Calculated band gap and formation energy of crystals that contain tin

Here we summarize PBE calculations in ABINIT of the band gap and formation energy for 14 crystals that contain tin. Note that the mean atomic mass comes from the formula alone, not from the calculations.

| crystal | structure | mean atomic mass (u) | band gap (eV) | formation energy (eV/atom) |
|---|---|---|---|---|
| Si4GeSnO12 | C2 | 28 | 3.12 | −2.29 |
| SnSiO4 | Pmn2_1 | 35 | 1.69 | −1.93 |
| SiGeSn2O8 | Pm | 39 | 1.16 | −1.73 |
| ZrSi2GeSn2N8 | Pm | 41 | 1.31 | −0.40 |
| MnSnO3 | R3c | 44 | 0.00 | −1.47 |
| HfSn3O8 | P3m1 | 55 | 2.10 | −1.69 |
| Ba2ZrSnO6 | Fm-3m | 58 | 3.68 | −2.72 |
| HfSnO4 | Pnc2 | 60 | 2.73 | −2.49 |
| SiSn | Pm | 73 | 0.00 | 0.17 |
| W5Si9Sn | Fmm2 | 86 | 0.00 | −0.18 |
| K2SnI4BrCl | I4mm | 91 | 0.41 | −1.09 |
| GeSn | wurtzite | 96 | 0.00 | 0.05 |
| YMgAuSn | F-43m | 107 | 0.00 | −0.61 |
| PtSn4 | Ccce | 134 | 0.00 | −0.27 |

In this table, SiSn has the highest formation energy, at 0.17 eV/atom, and Ba2ZrSnO6 the lowest, at −2.72 eV/atom. As a rule, the formation energy is lower where the band gap is larger, with some exceptions. One exception is ZrSi2GeSn2N8, with a band gap of 1.31 eV and a formation energy of −0.40 eV/atom, compared with MnSnO3, with a band gap of 0.00 eV and a formation energy of −1.47 eV/atom. Its band gap is larger, but its formation energy is higher. The 7 crystals that contain oxygen have a mean formation energy of −2.05 eV/atom, and the others one of −0.33 eV/atom.